# Calculated values of density of states near the Fermi level and change in volume per atom for iodine-doped crystals that contain tellurium

The table below gives the density of states near the Fermi level and change in volume per atom for 9 iodine-doped crystals that contain tellurium. All values were obtained from PBEsol calculations carried out in the unnamed plane-wave code.

| crystal | crystal structure | defect | DOS within 0.4 eV of the Fermi level (states/eV per atom) | change in volume (%) |
|---|---|---|---|---|
| AlCd2AgTe4 | Pmm2 | I-doped, cell of 32 atoms | 0.09 | 1.4 |
| ZrTe | WC type | I-doped, cell of 36 atoms | 0.35 | 0.1 |
| Sb3Te2 | R-3m | I-doped, cell of 65 atoms | 0.49 | 0.7 |
| Hf5Te4 | I4/m | I-doped, cell of 27 atoms | 0.53 | -0.1 |
| MnTe | Cmcm | I-doped, cell of 32 atoms | 0.61 | 1.9 |
| PdTe | NiAs type | I-doped, cell of 32 atoms | 0.51 | 0.6 |
| Pt3Te4 | R-3m | I-doped, cell of 28 atoms | 0.34 | 0.5 |
| GaTe | rock salt | I-doped, cell of 32 atoms | 0.39 | 1.1 |
| ThBaTe4 | C2/m | I-doped, cell of 36 atoms | 0.14 | 0.4 |

Values of the change in volume per atom span the interval between -0.1 %, found for I-doped Hf5Te4, and 1.9 %, found for I-doped MnTe. Across the crystals listed, the change in volume per atom gives no reliable indication of the density of states near the Fermi level.